Calculated volume per atom and density of crystals of space group R3m

This table gives volume per atom and density for 12 crystals of space group R3m. Calculations done in VASP at the PBE level. Mean atomic mass here is a formula value, not an output of the runs.

```
crystal,volume per atom (Å³),density (g/cm³),mean atomic mass (u)
GaInPb3,38.2,7.0,161.23
GeSb2Te4,32.3,6.1,118.08
ScInTeSe,28.6,5.3,91.59
TlSe2,26.3,7.6,120.77
Zn2Cl,24.9,3.7,55.40
Si3Sn,24.0,3.5,50.74
Si2Ge,20.2,3.5,42.93
Li7S,18.8,0.9,10.08
ZrSi7,16.2,3.7,35.98
Na3AlO3,15.4,2.2,20.56
Zn2SnN2,13.7,6.8,55.50
B,6.8,2.6,10.81
```

Volume per atom runs from 6.8 Å³ for B up to 38.2 Å³ for GaInPb3. Sorting by mean atomic mass roughly sorts by volume per atom too. A higher mean atomic mass mostly goes with a larger volume per atom. Zn2SnN2 and Si2Ge go against this. Mean atomic mass: 55.50 u for Zn2SnN2, 42.93 u for Si2Ge. Volume per atom: 13.7 Å³ for Zn2SnN2, 20.2 Å³ for Si2Ge. So Zn2SnN2 has the higher mean atomic mass but the smaller volume per atom. Same for Na3AlO3 and Li7S. Na3AlO3 has the higher mean atomic mass, 20.56 u against 10.08 u. Its volume per atom of 15.4 Å³ is still smaller than the 18.8 Å³ of Li7S.